The maximum zone-centre phonon frequency without LO shift, formation energy, refractive index and density in the following table were computed in VASP with PBE, for 15 crystals that contain zinc.

| crystal | max. phonon at Γ, no LO shift (cm⁻¹) | formation energy (eV/atom) | long-wavelength refractive index | density (g/cm³) |
|---|---|---|---|---|
| La2TiZnO6 (R-3) | 681.6 | -2.98 | 2.365 | 6.4 |
| RbKZn2F6 (Fm-3m) | 479.4 | -2.54 | 1.554 | 4.3 |
| Mg3ZnO4 (Imm2) | 541.4 | -2.37 | 1.829 | 3.7 |
| Mg3ZnO4 (Cm) | 530.6 | -2.36 | 1.821 | 3.4 |
| Mg2ZnO3 (P-3m1) | 599.9 | -2.25 | 1.934 | 4.6 |
| Ta2Zn2O7 (Fd-3m) | 918.9 | -2.17 | 2.449 | 7.4 |
| ZnF2 (fluorite) | 342.3 | -2.16 | 1.674 | 5.2 |
| CaZnO2 (P3m1) | 498.8 | -2.06 | 2.032 | 3.8 |
| MgZn2O3 (Imm2) | 519.8 | -1.84 | 2.031 | 4.6 |
| ZnSnO3 (R-3) | 584.2 | -1.51 | 2.207 | 6.5 |
| ZnSiCl6 (R-3) | 351.2 | -0.91 | 2.041 | 3.0 |
| ZnS (R3m) | 325.8 | -0.80 | 2.428 | 4.0 |
| Zn6BeCdS8 (P-42m) | 498.1 | -0.80 | 2.426 | 4.0 |
| Zn3Se2S (Imm2) | 289.4 | -0.73 | 2.620 | 4.8 |
| HfZnP2 (R3m) | 362.2 | -0.41 | 3.453 | 5.5 |

Crystals with a higher refractive index mostly have a higher formation energy as well. La2TiZnO6 and ZnF2 go against this. The refractive index of La2TiZnO6 is higher (2.365 against 1.674), but its formation energy is lower than that of ZnF2 (-2.98 eV/atom against -2.16 eV/atom). Ta2Zn2O7 and ZnSiCl6 go against the tendency as well: Ta2Zn2O7 has the higher refractive index (2.449 against 2.041), yet its formation energy of -2.17 eV/atom is lower than the -0.91 eV/atom of ZnSiCl6. CaZnO2 and ZnSiCl6 have nearly the same refractive index (2.032 and 2.041), but clearly different formation energies: -2.06 eV/atom against -0.91 eV/atom.

Whether every one of these crystals can be made is not something these calculations can tell us, and a few exist only on paper.